### A look at minimum optical phonon frequency, volume per atom, maximum zone-centre phonon frequency without LO shift and lattice parameter c in crystals of the CdI2 type

The table below gathers 6 crystals of the CdI2 type and gives their minimum optical phonon frequency, volume per atom, maximum zone-centre phonon frequency without LO shift and lattice parameter c, all calculated with optB88-vdW in SIESTA.

| crystal | min. optical phonon at Γ (cm⁻¹) | volume per atom (Å³) | max. phonon at Γ, no LO shift (cm⁻¹) | c (Å) |
|---|---|---|---|---|
| TaS2 | 204.31 | 19.43 | 364 | 5.88 |
| HfS2 | 137.27 | 22.15 | 329 | 5.81 |
| ZrS2 | 144.30 | 22.59 | 319 | 5.81 |
| SiTe2 | 86.13 | 29.36 | 291 | 6.79 |
| MgI2 | 66.59 | 35.19 | 266 | 6.88 |
| TaSe2 | 133.44 | 22.77 | 250 | 6.30 |

The 3 crystals in the table that contain sulfur have a mean lattice parameter c of 5.83 Å, compared with 6.66 Å for the rest. As a rule, crystals with a larger lattice parameter c here have a lower minimum optical phonon frequency, though the pattern is not without exceptions. The trend does not always hold. TaS2 has a larger lattice parameter c than HfS2 (5.88 Å against 5.81 Å), yet its minimum optical phonon frequency is higher: 204.31 cm⁻¹ compared with 137.27 cm⁻¹.